# Shear modulus and density in a set of crystals that contain magnesium

For 9 crystals that contain magnesium, the shear modulus and density were calculated with SevenNet-l3i5, using SevenNet 0.13.0, and the results are collected in the following table. Of the quantities listed, only the mean atomic mass is obtained from the formula rather than from the calculations.

| crystal | structure | shear modulus (GPa) | density (g/cm³) | mean atomic mass (u) |
|---|---|---|---|---|
| Mg2Si | antifluorite | 24.96 | 1.98 | 25.6 |
| Mg11Co2 | I-43m | 15.92 | 2.52 | 29.6 |
| MgZnPI | Pc | 11.94 | 3.63 | 61.9 |
| MgMoO4 | Cmcm | 34.42 | 3.67 | 30.7 |
| MgCuO2 | P-6m2 | 24.08 | 4.44 | 30.0 |
| Mg2Cu3O5 | C2/m | 64.56 | 5.32 | 31.9 |
| Mg4Hf2SiGeN8 | P1 | 60.18 | 5.33 | 41.7 |
| MgZnSnO4 | Imma | 51.74 | 5.45 | 38.9 |
| Mg2Hf3O8 | P6_3mc | 58.05 | 7.19 | 54.8 |

In general, a higher density goes together with a higher shear modulus. Not every pair follows this pattern. For MgZnPI the density is 3.63 g/cm³ and for Mg2Si it is 1.98 g/cm³, so MgZnPI has the higher density, yet the shear modulus of MgZnPI, 11.94 GPa, is lower than the 24.96 GPa of Mg2Si. The tendency is also not followed by MgZnSnO4 and Mg2Cu3O5. In this pair it is MgZnSnO4 that has the higher density, at 5.45 g/cm³ compared with 5.32 g/cm³ for Mg2Cu3O5. Its shear modulus, however, is lower, amounting to 51.74 GPa as against 64.56 GPa.